Table of elastic constant C33 and lattice parameter c for crystals of space group I-42d

For 12 crystals of space group I-42d, the elastic constant C33 and lattice parameter c were calculated with LDA using CP2K 2026.2, and the results are collected in the table below.

| crystal | C33 (GPa) | c (Å) |
|---|---|---|
| CdSnSb2 | 64 | 12.755 |
| In2BiAs | 67 | 12.601 |
| ZnSnSb2 | 76 | 12.464 |
| TlAgSe2 | 66 | 12.143 |
| ZnGeSb2 | 84 | 11.996 |
| In2AsP | 91 | 11.876 |
| CdSnAs2 | 81 | 11.875 |
| ZnPbP2 | 109 | 11.368 |
| CdGeAs2 | 86 | 11.224 |
| GaAgSe2 | 78 | 11.065 |
| CdSiAs2 | 93 | 10.935 |
| MgSiP2 | 86 | 10.109 |

There is a broad tendency for a higher elastic constant C33 to go with a smaller lattice parameter c. For In2AsP and GaAgSe2 the pattern is reversed: In2AsP has the higher elastic constant C33 (91 GPa vs 78 GPa) but the larger lattice parameter c (11.876 Å vs 11.065 Å). The comparison of ZnPbP2 with MgSiP2 also runs counter to the trend. With 109 GPa, ZnPbP2 has the higher elastic constant C33 (the value for MgSiP2 is 86 GPa), but its lattice parameter c of 11.368 Å is larger than the 10.109 Å obtained for MgSiP2. At 109 GPa, the elastic constant C33 of ZnPbP2 is the highest in the set. At the other end, CdSnSb2 has an elastic constant C33 of 64 GPa. The 3 crystals that contain phosphorus have a mean elastic constant C33 of 95 GPa, compared with 77 GPa for the rest. The elastic constant C33 decreases at each step along CdSiAs2 93 GPa, CdGeAs2 86 GPa, CdSnAs2 81 GPa, in which a single element is replaced by the next one down its group.